### Comparison of crystals with the rock-salt structure by density and lattice parameter a

For 7 crystals with the rock-salt structure, the density and lattice parameter a given below were calculated with AM05 in VASP 6.6.1. The mean atomic mass is independent of the calculations, being determined by the formula.

| crystal | density (g/cm³) | a (Å) | mean atomic mass (u) |
|---|---|---|---|
| FeO | 6.23 | 4.25 | 36 |
| ScAs | 5.01 | 5.42 | 60 |
| ZrS | 5.96 | 5.16 | 62 |
| KI | 3.01 | 7.16 | 83 |
| HfC | 13.01 | 4.60 | 95 |
| YSb | 6.10 | 6.12 | 105 |
| InPd | 9.36 | 5.39 | 111 |

Crystals with a larger lattice parameter a tend to have a lower density. Compared with FeO, HfC has a larger lattice parameter a (4.60 Å against 4.25 Å) but a higher density (13.01 g/cm³ against 6.23 g/cm³), contrary to the trend. ScAs and InPd have nearly the same lattice parameter a, 5.42 Å and 5.39 Å, but clearly different values of density, 5.01 g/cm³ and 9.36 g/cm³. At the top of the lattice parameter a scale stands KI with 7.16 Å, at the bottom FeO with 4.25 Å.